What follows is a table of 17 elemental crystals with their density and volume per atom. None of the values is measured. All were calculated at the PBE level using VASP 6.6.1.

```
crystal,density (g/cm³),volume per atom (Å³)
B (Pmmm),2.68,6.7
Ir (hcp),21.94,14.6
Ru (Fd-3m),11.45,14.7
Pt (Fmmm),19.95,16.2
W (Pbcm),18.37,16.6
Re (P6_3mc),17.60,17.6
As (Pmmn),6.03,20.6
Zr (Fddd),6.59,23.0
Zr (R-3m),6.56,23.1
Te (Pm-3n),7.27,29.1
Tl (R-3m),10.88,31.2
Y (Cmmm),4.48,32.9
Br (Cmmm),3.36,39.5
Br (C2/m),2.95,45.0
Sr (P6mm),2.64,55.2
Ba (P2_1/m),3.58,63.8
Cs (P6_3/mmc),1.89,117.0
```

There is an inverse tendency here: a larger volume per atom usually comes with a lower density. The tendency does not always hold. For Tl the volume per atom is 31.2 Å³, for B it is 6.7 Å³. The density of Tl is 10.88 g/cm³, which is higher than the 2.68 g/cm³ of B. Density is the mean atomic mass over the volume per atom. For Tl the volume per atom is larger than for B, but the mean atomic mass is larger still, 204.4 u against 10.8 u, and so Tl ends up denser. The highest density in the table belongs to Ir, at 21.94 g/cm³, and the lowest to Cs, at 1.89 g/cm³.

It is usual for PBE to give slightly larger volumes than measured. The densities are then slightly too low.